### Crystals that contain chromium and their calculated degree of spin polarisation near the Fermi level, net spin moment per atom and density of states near the Fermi level

Gathered in the table are 6 crystals that contain chromium, together with their degree of spin polarisation near the Fermi level, net spin moment per atom and density of states near the Fermi level as calculated with FLEUR using PW91. All crystals were first relaxed at the PBEsol level, and these structures were then used throughout.

```
crystal           degree of spin polarisation (%)  net moment per atom (μB)  DOS within 0.2 eV of the Fermi level (states/eV per atom)
TiCrN2 (P4/mmm)                                14                      0.60                                                      0.338
LaCrAsO (P4/nmm)                               24                      0.57                                                      0.349
ZrCr2N3 (I4/mmm)                               24                      0.90                                                      0.363
Cr3GaP (Pm-3m)                                 27                      1.22                                                      0.828
CrNi3 (I4/mmm)                                 37                      0.31                                                      0.934
CrN (rock salt)                                63                      1.04                                                      1.223
```

The highest degree of spin polarisation near the Fermi level in the set belongs to CrN (63 %), and the lowest to TiCrN2 (14 %). On the whole, the density of states near the Fermi level and the degree of spin polarisation near the Fermi level rise together: where the density of states near the Fermi level is higher, the degree of spin polarisation near the Fermi level is usually higher too.